Density, longitudinal speed of sound and maximum zone-centre phonon frequency without LO shift of crystals that contain niobium

The entries in the table are the density, longitudinal speed of sound and maximum zone-centre phonon frequency without LO shift of 14 crystals that contain niobium, computed with PET-OMat-S in UPET.

| crystal | structure | density (g/cm³) | longitudinal speed of sound (km/s) | max. phonon at Γ, no LO shift (cm⁻¹) |
|---|---|---|---|---|
| Ti3NbSi4 | Pmmm | 4.81 | 6.6 | 380.5 |
| Ti2NbSiC2 | P-6m2 | 5.35 | 8.3 | 658.6 |
| Ti3Nb3SiGe2 | P-62m | 6.70 | 6.4 | 462.2 |
| Nb2SiN3 | P-3m1 | 7.10 | 8.2 | 702.6 |
| Hf2NbFeO8 | Cmm2 | 7.20 | 6.6 | 781.8 |
| Nb3Te5Se | Cm | 7.23 | 4.0 | 264.5 |
| NbAl3Mo4 | P4/mmm | 7.27 | 5.9 | 352.6 |
| Nb4VC2N3 | Cm | 7.48 | 7.7 | 648.4 |
| Nb5CN4 | I4/m | 7.92 | 7.5 | 692.9 |
| Nb2CrCo3 | P6_3/mmc | 8.86 | 6.1 | 347.2 |
| Hf2TiNb2C5 | I4mm | 9.29 | 7.3 | 676.2 |
| TaNbCo6 | P4/mmm | 10.81 | 5.8 | 246.5 |
| Ta3NbCo8 | P3m1 | 12.12 | 5.3 | 357.0 |
| NbW3 | Cmmm | 16.10 | 5.0 | 225.1 |

If the crystals are compared in pairs, the one with the higher maximum zone-centre phonon frequency without LO shift mostly has the higher longitudinal speed of sound too. The trend does not hold for Hf2NbFeO8 and Ti2NbSiC2. With 781.8 cm⁻¹, Hf2NbFeO8 has the higher maximum zone-centre phonon frequency without LO shift (against 658.6 cm⁻¹ for Ti2NbSiC2), but its longitudinal speed of sound is lower: 6.6 km/s against 8.3 km/s. One more exception involves Hf2TiNb2C5 and Nb4VC2N3. If we compare the two, the maximum zone-centre phonon frequency without LO shift of Hf2TiNb2C5 is higher, 676.2 cm⁻¹ against 648.4 cm⁻¹. Its longitudinal speed of sound, however, is lower: 7.3 km/s for Hf2TiNb2C5 and 7.7 km/s for Nb4VC2N3.